**Band gap and ionisation energy of films with (100) faces**

The table below holds calculated values of band gap and ionisation energy for 19 films with (100) faces. All of them come from HSE03 runs in VASP 6.6.1. A relaxation with PBE provides the crystal structures used here.

```
crystal           crystal structure                    film  band gap (eV)  ionisation energy (eV)
HfTiO4(100)                   I-4m2                   3.9 Å            5.0                    8.16
Zr3Hf2O10(100)                    –  9 Å, Hf at the surface            4.2                    5.92
ZrTiO4(100)                   I-4m2                   7.8 Å            4.2                    7.68
ZrO2(100)                         –  9 Å, Zr at the surface            4.1                    5.86
Li3AgBrCl3(100)                I4mm                   7.8 Å            4.0                    6.81
SiGeO4(100)                    Cmmm                  12.3 Å            4.0                    9.19
TiO2(100)                      Pbcn                   6.9 Å            3.7                    8.71
NaBiS2(100)                    Fdd2                   8.1 Å            2.3                    5.26
SiGe2(100)                    I-4m2         8.0 Å, H-capped            1.7                    4.85
SiGe(100)                      Pmma         9.9 Å, H-capped            1.6                    4.84
In3AsP2(100)                  I-4m2                   8.5 Å            1.5                    5.38
Sc2Al3GaN6(100)                C2/m                  13.6 Å            1.5                    4.25
Pb3TeSe2(100)                  Immm                  12.8 Å            1.4                    4.84
CdBiS2Br(100)                  C2/m                  13.2 Å            1.4                    5.52
Sc2GeTe4(100)                 I-4m2                   5.9 Å            1.3                    5.21
Ga3Sb2As(100)                  Imm2                   8.6 Å            1.2                    4.96
Sc2GeTe2Se2(100)               Imm2                   5.7 Å            1.1                    4.96
In3Sb2As(100)                 I-4m2                   9.2 Å            1.0                    4.89
SrSnN2(100)                  P4/nmm                   8.0 Å            0.9                    4.21
```

SrSnN2(100) shows the smallest band gap, 0.9 eV, and HfTiO4(100) the largest, 5.0 eV. The table shows a tendency for the band gap to increase with the ionisation energy. Sc2GeTe2Se2(100) and Sc2Al3GaN6(100) go against this tendency: Sc2GeTe2Se2(100) has the higher ionisation energy (4.96 eV against 4.25 eV), yet its band gap is smaller (1.1 eV against 1.5 eV). A further counterexample comes from Sc2GeTe4(100) and SiGe(100). The ionisation energy of Sc2GeTe4(100) (5.21 eV) exceeds that of SiGe(100) (4.84 eV), yet Sc2GeTe4(100) has a band gap of 1.3 eV, which is smaller than the 1.6 eV of SiGe(100). The mean band gap is 4.2 eV for the 6 crystals that contain oxygen and 1.6 eV for all others.